Below you'll find the volume per atom, density and minimum direct gap of 8 crystals that contain scandium. Everything was calculated in VASP 6.6.1 at the LDA+U level. The mean atomic mass is fixed by the formula alone and isn't an output of the calculations.

\begin{tabular}{lrrrrr}
\hline
crystal & structure & volume per atom (Å³) & density (g/cm³) & mean atomic mass (u) & minimum direct gap (eV) \\
\hline
ScTaPb2O6 & Amm2 & 13.2 & 9.255 & 74 & 2.6 \\
ScPb2SbO6 & Amm2 & 13.1 & 8.591 & 68 & 1.2 \\
Sc2Ti2Se7 & C2/m & 26.0 & 4.292 & 67 & 0.4 \\
ScNbPb2O6 & Amm2 & 13.4 & 8.038 & 65 & 2.4 \\
ScVPb2O6 & Amm2 & 12.9 & 7.834 & 61 & 2.0 \\
Sc2Ti2S7 & C2/m & 22.8 & 2.719 & 37 & 0.8 \\
Sc2O3 & P-3m1 & 10.5 & 4.344 & 28 & 3.8 \\
Sc2Ti2O7 & C2/m & 12.9 & 3.478 & 27 & 3.9 \\
\hline
\end{tabular}

Minimum direct gap and volume per atom mostly pull in opposite directions in this table. One exception is ScTaPb2O6 against ScVPb2O6: ScTaPb2O6 has the larger minimum direct gap (2.6 eV versus 2.0 eV), but its volume per atom is larger, 13.2 Å³ versus 12.9 Å³. Likewise, for ScNbPb2O6 and ScPb2SbO6 the minimum direct gap is larger for ScNbPb2O6 (2.4 eV vs. 1.2 eV), while the volume per atom of ScNbPb2O6 is larger, 13.4 Å³ against 13.1 Å³. Take the 3 crystals that contain titanium: mean volume per atom 20.6 Å³. The others: mean volume per atom 12.6 Å³. Volume per atom increases step by step as one element moves down its group: Sc2Ti2O7 12.9 Å³, Sc2Ti2S7 22.8 Å³, Sc2Ti2Se7 26.0 Å³.